**Computed band gap and ionisation energy of films that contain arsenic**

The table lists the band gap and ionisation energy of 12 films that contain arsenic, all calculated with r2SCAN+rVV10 in VASP 6.6.1. Before these calculations, all structures were relaxed with r2SCAN.

| crystal | crystal structure | film | band gap (eV) | ionisation energy (eV) |
|---|---|---|---|---|
| Al3SbAs2(11-20) | P3m1 | 4.1 Å | 2.110 | 5.753 |
| Al2SbAs(11-20) | R3m | 4.2 Å | 2.015 | 5.667 |
| AlInAsP(100) | Pmn2_1 | 8.2 Å | 1.697 | 5.663 |
| In2AsP(11-20) | P3m1 | 6.3 Å | 1.398 | 5.578 |
| MgSiAs2(110) | I-42d | 10.5 Å | 1.153 | 5.419 |
| BeSnAs2(110) | I-42d | 4.0 Å | 1.023 | 5.380 |
| Ga2AsN(11-20) | R3m | 7.2 Å | 0.781 | 5.178 |
| Al2InSbAs2(100) | Imm2 | 10.5 Å | 0.857 | 5.144 |
| InAs(10-10) | wurtzite | 11.2 Å | 0.854 | 5.117 |
| Al3BiSbAs(11-20) | P3m1 | 8.6 Å | 0.957 | 4.989 |
| RuAs4(010) | P2_1/c | 10.2 Å | 0.208 | 4.978 |
| BaRu2As2(101) | I4/mmm | 3.9 Å | 0.170 | 4.338 |

No crystal in the table exceeds Al3SbAs2(11-20) in ionisation energy (5.753 eV), and none falls below BaRu2As2(101) (4.338 eV). On the whole, the ionisation energy is higher where the band gap is larger. An exception is Al3BiSbAs(11-20): its band gap is larger than that of Ga2AsN(11-20) (0.957 eV against 0.781 eV), yet its ionisation energy is lower (4.989 eV against 5.178 eV).